## Crystals of space group R-3 compared by shear modulus, volume per atom and Poisson's ratio

The table lists the shear modulus, volume per atom and Poisson's ratio of 9 crystals of space group R-3, calculated with SevenNet-0 in SevenNet.

| crystal | shear modulus (GPa) | volume per atom (Å³) | Poisson's ratio |
|---|---|---|---|
| BePdF6 | 30 | 11.042 | 0.2560 |
| Ga2O3 | 71 | 10.545 | 0.3055 |
| SiPbB2O6 | 55 | 10.729 | 0.3110 |
| GePbB2O6 | 49 | 11.415 | 0.3141 |
| MnNiO3 | 61 | 9.934 | 0.3160 |
| SnPbB2O6 | 40 | 12.480 | 0.3218 |
| La2AlRuO6 | 41 | 12.025 | 0.3909 |
| Zr3Nb3Hg2 | 19 | 20.403 | 0.4200 |
| Ta6Nb | 11 | 18.303 | 0.4728 |

The shear modulus is highest for Ga2O3 (71 GPa) and lowest for Ta6Nb (11 GPa). The volume per atom tends to be smaller where the shear modulus is higher. La2AlRuO6 runs against this: its shear modulus is higher than that of BePdF6 (41 GPa against 30 GPa), but its volume per atom is larger (12.025 Å³ against 11.042 Å³). The shear modulus decreases at every step of the series SiPbB2O6 55 GPa, GePbB2O6 49 GPa, SnPbB2O6 40 GPa, where one element moves down a group.